**Crystals of space group Cmcm: calculated band gap, density and mean nearest-neighbour distance**

Here are the band gap, density and mean nearest-neighbour distance I calculated for 6 crystals of space group Cmcm, using rev-vdW-DF2 as implemented in VASP.

```
crystal,band gap (eV),density (g/cm³),mean nearest-neighbour distance (Å)
TlI,2.0,7.1,3.341
Ti2TeSeC,0.0,4.9,2.337
AlIn2N3,0.6,6.2,2.008
Sn2O3,1.6,6.6,2.151
SrCdTeO,0.1,5.9,2.500
ZrTe5,0.0,6.0,2.910
```

The 3 crystals that contain tellurium have a mean band gap of 0.0 eV, while the others average 1.4 eV. The band gap follows the density fairly well, in the sense that crystals whose density is higher mostly have a larger band gap too. An example that does not follow the pattern is ZrTe5, whose density of 6.0 g/cm³ exceeds the 5.9 g/cm³ of SrCdTeO, while the band gap of ZrTe5 (0.0 eV) is smaller than that of SrCdTeO (0.1 eV).